Maximum gap near the Fermi level and substitution energy were calculated for 8 point defects in crystals that contain sulfur with r2SCAN in VASP 6.6.1 and are collected below.

| crystal | crystal structure | defect | max. gap near the Fermi level (eV) | substitution energy (eV) |
|---|---|---|---|---|
| KInP2S7 | C2 | Ge-doped, cell of 33 atoms | 2.42 | 1.108 |
| CdZnS2 | P-4m2 | Ag-doped, cell of 32 atoms | 1.75 | 2.158 |
| ZnGa2S4 | I-4 | N-doped, cell of 35 atoms | 1.69 | 2.600 |
| Mg2Pb4Se3S3 | Cm | Cl-doped, cell of 24 atoms | 0.87 | 0.067 |
| ScIn3S6 | R3 | Sb-doped, cell of 30 atoms | 0.65 | 2.831 |
| SnSbPS6 | R3 | Pb-doped, cell of 36 atoms | 0.55 | −0.379 |
| Sn2SeS3 | Imm2 | P-doped, cell of 24 atoms | 0.45 | 2.183 |
| CdHgTeS | P-4m2 | P-doped, cell of 32 atoms | 0.20 | 1.513 |

Of all entries, Sb-doped ScIn3S6 has the highest substitution energy and Pb-doped SnSbPS6 the lowest (2.831 eV and −0.379 eV). No clear relation between maximum gap near the Fermi level and substitution energy in this table.

Energies are for neutral defects, with atoms taken from or returned to the pure elements.